Here you find calculated band gap and ionisation energy for 15 films with (11-20) faces that contain selenium. The method is PBE, and the program is GPAW 26.7.0. We did not relax the structures with the same method. The relaxation was done before, with PBEsol.

| crystal | crystal structure | film | band gap (eV) | ionisation energy (eV) |
|---|---|---|---|---|
| PtTeSe(11-20) | P3m1 | 3.9 Å | 0.3 | 4.210 |
| ScTlSe2(11-20) | R-3m | 5.9 Å | 0.5 | 4.325 |
| SnPbTeSe(11-20) | R3m | 6.6 Å | 0.4 | 4.366 |
| SnPbSe2(11-20) | R-3m | 8.5 Å | 0.8 | 4.525 |
| Pb3SeS2(11-20) | P-3m1 | 8.4 Å | 1.2 | 4.610 |
| NaBiSe2(11-20) | R3m | 7.4 Å | 1.5 | 5.113 |
| Zn4HgTe2Se3(11-20) | R3m | 8.3 Å | 1.5 | 5.298 |
| MgCdSe2(11-20) | R-3m | 3.9 Å | 1.3 | 5.321 |
| HgSe(11-20) | wurtzite | 10.9 Å | 0.6 | 5.334 |
| Mg3TeSeS(11-20) | P3m1 | 10.6 Å | 2.2 | 5.553 |
| Cd2TeSe(11-20) | P3m1 | 8.9 Å | 1.6 | 5.557 |
| MgHg2SeS2(11-20) | P3m1 | 8.4 Å | 1.3 | 5.748 |
| MgGeSe3(11-20) | R3c | 6.6 Å | 1.2 | 5.805 |
| ZnSe(11-20) | wurtzite | 7.9 Å | 2.2 | 5.831 |
| Zn2Cd2SeS3(11-20) | – | 8 Å, Se at the surface | 2.2 | 6.009 |

Crystals with a larger band gap tend to have a higher ionisation energy as well. Take NaBiSe2(11-20) and MgGeSe3(11-20). The band gap of NaBiSe2(11-20) is larger (1.5 eV vs. 1.2 eV), but its ionisation energy is lower (5.113 eV vs. 5.805 eV). This goes against the trend. There is a further exception. Pb3SeS2(11-20) has a larger band gap than HgSe(11-20), 1.2 eV against 0.6 eV. Its ionisation energy, however, is lower. The values are 4.610 eV for Pb3SeS2(11-20) and 5.334 eV for HgSe(11-20).